Calculated density, minimum direct gap and volume per atom of crystals that contain chlorine

We calculated the density, minimum direct gap and volume per atom of 8 crystals that contain chlorine with r2SCAN+rVV10, using VASP. The results are collected in the table. Unlike the other columns, the mean atomic mass is taken from the formula, not from the calculations.

```
crystal           structure  mean atomic mass (u)  density (g/cm³)  minimum direct gap (eV)  volume per atom (Å³)
ZrTiN2Cl2              Pmm2                    40            3.643                     1.34                  18.1
Cu2ClF               P4/mmm                    45            5.549                     1.43                  13.6
TlCdCl3    cubic perovskite                    85            5.131                     3.52                  27.4
CsCaCl3    cubic perovskite                    56            2.993                     6.36                  31.0
LiCl                 I4/mmm                    21            1.798                     6.55                  19.6
Ag2ClF               P4/mmm                    68            6.353                     2.67                  17.7
CdGe2Cl6              P-3m1                    52            3.467                     3.05                  25.0
HgCl                 I4/mmm                   118            7.272                     3.27                  26.9
```

- The largest minimum direct gap in the table belongs to LiCl, at 6.55 eV. The smallest belongs to ZrTiN2Cl2, at 1.34 eV.
- On the whole, a larger minimum direct gap goes together with a larger volume per atom in this table.
- Compare LiCl with TlCdCl3. The minimum direct gap of LiCl is larger (6.55 eV against 3.52 eV), while its volume per atom is smaller (19.6 Å³ against 27.4 Å³), contrary to the tendency.